## Table of degree of spin polarisation near the Fermi level, density of states near the Fermi level and net spin moment per atom: crystals of two elements

Below are degree of spin polarisation near the Fermi level, density of states near the Fermi level and net spin moment per atom for 8 crystals of two elements. The values come from r2SCAN calculations run in the unnamed plane-wave code. Mean atomic masses come from the formulas, not from the calculations.

```
crystal,degree of spin polarisation (%),DOS within 0.2 eV of the Fermi level (states/eV per atom),mean atomic mass (u),net moment per atom (μB)
AuIr (WC type),29.5,0.956,195,0.3
Co3Mo (P6_3/mmc),21.3,0.617,68,0.5
Fe3Ge2 (P-6m2),36.4,0.494,63,1.4
GaNi3 (Cu3Au type),61.4,0.571,61,0.2
PrO2 (fluorite),100.0,1.584,58,0.3
Fe7Ni2 (P-31m),55.8,0.584,56,2.4
Fe4Ni (R-3m),67.7,0.814,56,2.4
MnO (wurtzite),100.0,0.045,35,2.5
```

Mostly, the degree of spin polarisation near the Fermi level is lower in crystals whose mean atomic mass is higher. PrO2 and Fe7Ni2 go against this. PrO2 has the higher mean atomic mass (58 u against 56 u), yet its degree of spin polarisation near the Fermi level is higher: 100.0 % against 55.8 %.